The values in the following table are the maximum atomic spin moments of 14 crystals that contain nickel. I obtained them from revPBE calculations carried out in SIESTA 5.4.2. The structures used here had been relaxed beforehand with PBE, not with the method of the calculations themselves. I did not calculate the mean atomic mass: it follows from the formula alone.

| crystal | structure | mean atomic mass (u) | max. spin moment of an atom (μB) |
|---|---|---|---|
| Ni3Ru3P4 | Pmm2 | 60.32 | 0.25 |
| Ni2Cu3Rh3 | R-3m | 77.09 | 0.51 |
| La4Ni3O8 | I4/mmm | 57.31 | 0.55 |
| NiRh2Sn | Heusler | 95.81 | 0.69 |
| CoNi2Cu4Pt | P4/mmm | 78.20 | 1.75 |
| Fe3Co2Ni | P4/mmm | 57.35 | 2.81 |
| La2MnNiO6 | Fm-3m | 48.74 | 2.83 |
| FeCoNiPt | R3m | 92.14 | 2.85 |
| Fe2CoNi8Pd | P4/mmm | 62.22 | 2.86 |
| FeNiPt2 | R3m | 126.17 | 2.96 |
| FeCoNi8PdPt | Pm | 73.82 | 3.03 |
| Fe2Ni8PdPt | Pm | 73.56 | 3.04 |
| MnFeNi2Ge2 | P-6m2 | 62.24 | 3.05 |
| MnNi6Pt | P4/mmm | 75.27 | 3.29 |

The maximum atomic spin moment ranges from 0.25 μB for Ni3Ru3P4 to 3.29 μB for MnNi6Pt. In this table the maximum atomic spin moment and the mean atomic mass show no clear relation. A near match in maximum atomic spin moment (2.81 μB for Fe3Co2Ni, 2.85 μB for FeCoNiPt) does not bring a match in mean atomic mass, which is 57.35 u and 92.14 u respectively. Averaged over the 7 crystals that contain iron, the maximum atomic spin moment comes to 2.94 μB, against 1.41 μB for the rest.